For 15 crystals with the fluorite structure, the maximum zone-centre phonon frequency without LO shift and lattice parameter a were calculated with PET-MAD-S 1.6, using UPET, and are collected in the table below.

| crystal | max. phonon at Γ, no LO shift (cm⁻¹) | a (Å) |
|---|---|---|
| GePb2 | 91 | 7.168 |
| AuSb2 | 96 | 6.825 |
| AuSn2 | 111 | 6.742 |
| TiSi2 | 294 | 5.913 |
| LiGa2 | 432 | 5.872 |
| LaN2 | 314 | 5.760 |
| LaH2 | 933 | 5.673 |
| RuSi2 | 255 | 5.626 |
| ThO2 | 444 | 5.603 |
| NiCu2 | 275 | 5.415 |
| CdF2 | 310 | 5.383 |
| YH2 | 1036 | 5.214 |
| SnO2 | 546 | 5.076 |
| TiO2 | 588 | 4.799 |
| TiH2 | 1326 | 4.425 |

As a tendency, a higher maximum zone-centre phonon frequency without LO shift goes with a smaller lattice parameter a. A few crystals may depart from it. The trend does not hold for LiGa2 and NiCu2. Although LiGa2 has the higher maximum zone-centre phonon frequency without LO shift, 432 cm⁻¹ compared with 275 cm⁻¹, its lattice parameter a of 5.872 Å is larger than that of NiCu2, 5.415 Å. The 3 crystals that contain hydrogen have a mean maximum zone-centre phonon frequency without LO shift of 1098 cm⁻¹. For the others, the mean is 313 cm⁻¹. With 1326 cm⁻¹, the maximum zone-centre phonon frequency without LO shift of TiH2 is the highest in the table. The maximum zone-centre phonon frequency without LO shift of GePb2, 91 cm⁻¹, is the lowest.